# Calculated effective electron mass and band gap of crystals of space group I-4

For 8 crystals of space group I-4, we calculated the effective electron mass and band gap with PBE, using CP2K. The results are collected in the table below. The crystal structures had been relaxed with PBEsol before these calculations. The mean atomic mass listed alongside is simply derived from each formula.

| crystal | electron mass (mₑ) | band gap (eV) | mean atomic mass (u) |
|---|---|---|---|
| BPO4 | 0.58 | 7.386 | 18 |
| Zr2SiGeO8 | 1.55 | 4.123 | 34 |
| BaSrWMoO8 | 2.28 | 4.066 | 53 |
| ZrHfGe2O8 | 0.85 | 4.037 | 45 |
| CaCdMo2O8 | 1.13 | 2.684 | 39 |
| SiGe5N8 | 0.26 | 2.304 | 36 |
| LaScAlBiO6 | 0.36 | 2.236 | 52 |
| Zn4SiSnO8 | 0.26 | 1.858 | 38 |

Crystals with a larger band gap mostly show a larger effective electron mass too, although not every pair need follow this. One departure concerns BPO4 and BaSrWMoO8. With 7.386 eV, BPO4 has a larger band gap than BaSrWMoO8 with 4.066 eV, but its effective electron mass is smaller: 0.58 mₑ compared with 2.28 mₑ. BaSrWMoO8 and ZrHfGe2O8 have almost the same band gap (4.066 eV and 4.037 eV) but a clearly different effective electron mass: 2.28 mₑ against 0.85 mₑ.